## Results for point defects in crystals that contain selenium: maximum shift of a host atom and outward shift of the neighbours

The following values of maximum shift of a host atom and outward shift of the neighbours were obtained from PET-OMat-S calculations in UPET for 10 point defects in crystals that contain selenium.

```json
[
  {"crystal": "NaGaSe2", "crystal structure": "I4/mcm", "defect": "Se vacancy, cell of 31 atoms", "max. shift of a host atom (Å)": 0.301, "mean outward shift of neighbours (Å)": -0.229},
  {"crystal": "Mg4P2Se", "crystal structure": "P4/mmm", "defect": "P-on-Se antisite, cell of 28 atoms", "max. shift of a host atom (Å)": 0.112, "mean outward shift of neighbours (Å)": -0.092},
  {"crystal": "Pb4TeSeS2", "crystal structure": "R3m", "defect": "S vacancy (site 2 of 2), −2% biaxial strain in the (0001) plane, cell of 31 atoms", "max. shift of a host atom (Å)": 0.201, "mean outward shift of neighbours (Å)": -0.041},
  {"crystal": "Cd4Hg2SeS5", "crystal structure": "P3m1", "defect": "Cd vacancy (site 4 of 4), cell of 35 atoms", "max. shift of a host atom (Å)": 0.169, "mean outward shift of neighbours (Å)": -0.038},
  {"crystal": "Zn3Cd2Te4Se", "crystal structure": "R3m", "defect": "Te vacancy (site 4 of 4), cell of 29 atoms", "max. shift of a host atom (Å)": 1.313, "mean outward shift of neighbours (Å)": -0.032},
  {"crystal": "Zn3Se2S", "crystal structure": "P6_3mc", "defect": "Zn vacancy (next to 3 S and 1 Se), cell of 35 atoms", "max. shift of a host atom (Å)": 0.184, "mean outward shift of neighbours (Å)": 0.025},
  {"crystal": "ZnCr2Se4", "crystal structure": "spinel", "defect": "Cr vacancy, cell of 27 atoms", "max. shift of a host atom (Å)": 0.110, "mean outward shift of neighbours (Å)": 0.033},
  {"crystal": "MgZn5Te3Se3", "crystal structure": "P3m1", "defect": "Mg-on-Te antisite (next to 3 Mg and 1 Zn), cell of 36 atoms", "max. shift of a host atom (Å)": 0.328, "mean outward shift of neighbours (Å)": 0.050},
  {"crystal": "PtTeSe", "crystal structure": "P3m1", "defect": "Se vacancy, cell of 26 atoms", "max. shift of a host atom (Å)": 0.089, "mean outward shift of neighbours (Å)": 0.061},
  {"crystal": "ZrSnSe2S2", "crystal structure": "–", "defect": "Se vacancy, sheet, cell of 35 atoms", "max. shift of a host atom (Å)": 0.433, "mean outward shift of neighbours (Å)": 0.354}
]
```

The maximum shift of a host atom is largest for the Te vacancy in Zn3Cd2Te4Se, at 1.313 Å, and smallest for the Se vacancy in PtTeSe, at 0.089 Å. Within this table, the outward shift of the neighbours and the maximum shift of a host atom appear to be unrelated.